A look at minimum direct gaps in crystals with the zinc-blende structure

Using VASP 6.6.1 and G0W0@PBE, we calculated the minimum direct gaps for 11 crystals with the zinc-blende structure, and the table shows the results. Before these calculations, the structures had been relaxed with r2SCAN. The mean atomic mass is simply worked out from the formula, not calculated like the other properties.

| crystal | mean atomic mass (u) | minimum direct gap (eV) |
|---|---|---|
| CuI | 95.2 | 2.0 |
| CuBr | 71.7 | 1.3 |
| BSb | 66.3 | 3.2 |
| RuSi | 64.6 | 0.7 |
| TiGe | 60.2 | 0.5 |
| AlAs | 51.0 | 3.0 |
| CuCl | 49.5 | 1.5 |
| BAs | 42.9 | 4.1 |
| BP | 20.9 | 4.3 |
| SiC | 20.0 | 5.6 |
| BN | 12.4 | 11.1 |

- Of all the crystals here, BN has the largest minimum direct gap (11.1 eV) and TiGe the smallest (0.5 eV).
- Here minimum direct gap and mean atomic mass pull in opposite directions. Where the minimum direct gap is larger, the mean atomic mass is usually lower.
- CuI and TiGe go against this trend. CuI has the larger minimum direct gap (2.0 eV against 0.5 eV), yet its mean atomic mass is higher, at 95.2 u against 60.2 u.
- BSb and CuCl break the pattern too: BSb has the larger minimum direct gap (3.2 eV against 1.5 eV), yet its mean atomic mass is higher than that of CuCl (66.3 u against 49.5 u).
- Among the 4 crystals that contain boron, the mean minimum direct gap is 5.7 eV. The remaining crystals average 2.1 eV.
- The series BN 11.1 eV, BP 4.3 eV, BAs 4.1 eV, BSb 3.2 eV changes just one element, moving down a group, and the minimum direct gap decreases at every step.